We report the formation energy and density of states near the Fermi level of 14 crystals that contain scandium. The values were obtained from PBE+D3(BJ) calculations in VASP. The column for mean atomic mass is derived from the formula, not from the calculations.

```
crystal              formation energy (eV/atom)  mean atomic mass (u)  DOS within 0.2 eV of the Fermi level (states/eV per atom)
ScVCl6 (P-31m)                           -1.718                  38.6                                                       0.74
ScVAs3I3 (Pm)                            -0.491                  87.7                                                       0.47
ScSe (wurtzite)                          -1.166                  62.0                                                       1.73
ScVF6 (P-31m)                            -3.126                  26.2                                                       0.83
ScCuBr2F2 (P4mm)                         -2.125                  51.1                                                       0.16
ScSe (zinc blende)                       -1.241                  62.0                                                       0.66
ScNbSb2Cl2 (P-6m2)                       -0.652                  75.4                                                       0.76
Sc2HgTe2O2 (R3m)                         -1.308                  82.5                                                       0.33
Sc2Bi2As3Cl3 (C2/m)                      -0.979                  83.9                                                       0.14
Sc3SbTe6 (R3m)                           -0.912                 102.2                                                       0.10
Sc2Bi2As3I3 (C2/m)                       -0.776                 111.3                                                       0.17
ScBi3Te2Se (R3m)                         -0.288                 143.7                                                       0.53
ScTaTe2S2 (P3m1)                         -0.950                  90.9                                                       0.67
Sc2Te2Se (R-3m)                          -1.346                  84.8                                                       0.12
```

Of all crystals listed, ScBi3Te2Se has the highest formation energy (-0.288 eV/atom), while ScVF6 has the lowest formation energy (-3.126 eV/atom). There is a tendency for the formation energy to be higher where the mean atomic mass is higher. The tendency does not hold for ScTaTe2S2 and ScNbSb2Cl2. Although ScTaTe2S2 has a higher mean atomic mass, 90.9 u compared with 75.4 u, its formation energy of -0.950 eV/atom is lower than the -0.652 eV/atom of ScNbSb2Cl2. The comparison of Sc2Te2Se with ScSe (wurtzite) also departs from the tendency. The mean atomic mass is 84.8 u for Sc2Te2Se and 62.0 u for ScSe (wurtzite), so it is higher for Sc2Te2Se. The formation energy of Sc2Te2Se, -1.346 eV/atom, is nonetheless lower than the -1.166 eV/atom obtained for ScSe (wurtzite). Averaged over the 3 crystals that contain vanadium, the formation energy is -1.778 eV/atom, against -1.068 eV/atom for the rest.